# Density and formation energy in a set of crystals that contain chromium

Below are the density and formation energy of 17 crystals that contain chromium. They were calculated with PBEsol. The program was VASP 6.6.1. Unlike the other columns, the mean atomic mass does not come from the calculations. It is read off the formula.

| crystal | structure | density (g/cm³) | formation energy (eV/atom) | mean atomic mass (u) |
|---|---|---|---|---|
| VZnCrO4 | Imma | 5.4 | -2.029 | 33.2 |
| Ti4NbCrN6 | P-3m1 | 6.2 | -1.601 | 35.0 |
| Cr2TlBiO6 | Pmm2 | 8.0 | -1.540 | 61.3 |
| Ta2CrWP4 | P3m1 | 10.5 | -0.752 | 90.2 |
| TaCrWN3 | P3m1 | 13.2 | -0.737 | 76.5 |
| Hf2Ti2CrC5 | R-3m | 9.0 | -0.701 | 56.5 |
| NbCrCN | R3m | 7.3 | -0.586 | 42.7 |
| CrCdS2 | R3m | 4.3 | -0.378 | 57.1 |
| TaCrP8 | C2 | 5.1 | -0.355 | 48.1 |
| HfCrC | P3m1 | 10.7 | -0.298 | 80.8 |
| CrCdTeSe | R3m | 5.5 | -0.104 | 92.7 |
| TaNb3Cr8 | P3m1 | 9.0 | -0.040 | 73.0 |
| MnCrGe | P6_3/mmc | 8.4 | 0.025 | 59.9 |
| MnCr2Co | P3m1 | 8.5 | 0.156 | 54.5 |
| Cr3Fe3Sn2 | Amm2 | 8.6 | 0.158 | 70.1 |
| VCr2 | CdI2 type | 7.1 | 0.290 | 51.6 |
| Cr3GaP | Pm-3m | 5.7 | 0.458 | 51.3 |

The formation energy does not follow the mean atomic mass in any clear way here. Among these crystals, the formation energy is highest for Cr3GaP (0.458 eV/atom). It is lowest for VZnCrO4 (-2.029 eV/atom).